For 20 crystals of three elements, volume per atom and maximum atomic spin moment were calculated with PBE in VASP and are given in the table.

```
crystal              volume per atom (Å³)  max. spin moment of an atom (μB)
LiNiO2 (Imma)                         8.3                              0.40
MnMo3C3 (Cmcm)                       10.5                              1.62
Cr3Co2Si (Fd-3m)                     11.5                              0.81
FeNi2Ir (Pmm2)                       12.1                              2.86
CoCu2Pt (P4mm)                       12.8                              1.75
Mn2Mo4C (Fd-3m)                      13.1                              1.41
Fe2Co2Pd3 (I4mm)                     13.2                              2.88
CaNi9Ag2 (P6_3/mmc)                  13.3                              0.52
Cr5FeAs3 (Imm2)                      13.3                              2.57
Y2Co12As7 (P-6)                      13.4                              0.98
MgNi6Ge6 (P6/mmm)                    13.6                              0.00
CaCo2Si3 (P6/mmm)                    14.1                              0.00
TiTa2Ni3 (P-3)                       14.1                              0.00
Sc3Ga5Co6 (Pmmn)                     14.3                              0.57
TiMn2Pd3 (P31m)                      15.1                              3.72
Mn4SiP8 (I4_1/a)                     15.4                              1.20
Sc2CoGe2 (C2/m)                      17.2                              0.00
ZrV6Sb6 (P6/mmm)                     18.2                              0.00
LaCo3Sn7 (R-3c)                      21.0                              0.00
LaGd3S6 (P3m1)                       24.8                              6.77
```

At the top of the range in volume per atom stood LaGd3S6 with 24.8 Å³, and at the bottom LiNiO2 with 8.3 Å³. Sorting by maximum atomic spin moment gave no clear order in volume per atom.

Volumes from PBE are usually slightly larger than measured ones, which makes the densities slightly too low.